**Calculated formation energy, minimum optical phonon frequency and Poisson's ratio of crystals of space group Cm that contain sulfur**

The calculations cover 14 crystals of space group Cm that contain sulfur. They were run with MACE-MPA-0 in MACE 0.3.16. The table collects the resulting formation energy, minimum optical phonon frequency and Poisson's ratio.

```
crystal      formation energy (eV/atom)  min. optical phonon at Γ (cm⁻¹)  Poisson's ratio
Hf2Si2SO7                         -2.95                             61.2            0.276
Al2GaInS6                         -0.80                             54.0            0.308
MgSnS3                            -0.67                             53.1            0.313
CdCu2SiSeS3                       -0.48                             53.1            0.334
MgZrS3                            -1.39                             51.0            0.109
Zr2Sn2SeS7                        -0.90                             48.2            0.261
AlGaIn2S6                         -0.66                             48.1            0.310
Zn2CdTe2S                         -0.54                             47.0            0.309
Mg2Cd6Se5S3                       -0.80                             29.9            0.349
MgHgS2                            -0.77                             27.7            0.351
Zr2V2SeS7                         -1.09                             23.8            0.266
ZnHg3Se2S2                        -0.30                             21.7            0.351
Zn3HgSe2S2                        -0.59                             21.1            0.324
ZnPb3Se2S2                        -0.49                             21.0            0.372
```

The formation energy and the Poisson's ratio tend to go together. A higher formation energy mostly comes with a higher Poisson's ratio. Compare Zn2CdTe2S with Mg2Cd6Se5S3. The formation energy of Zn2CdTe2S is higher, -0.54 eV/atom against -0.80 eV/atom. But the Poisson's ratio of Zn2CdTe2S is lower, 0.309 against 0.349. We see the same break with Zn3HgSe2S2 and MgHgS2. For Zn3HgSe2S2, the formation energy is -0.59 eV/atom. For MgHgS2, it is -0.77 eV/atom. So Zn3HgSe2S2 has the higher formation energy of the two. Still, its Poisson's ratio is lower: 0.324 for Zn3HgSe2S2 and 0.351 for MgHgS2. Keep one limit in mind. Such calculations cannot show that every crystal here can be made. Some have only been described on paper.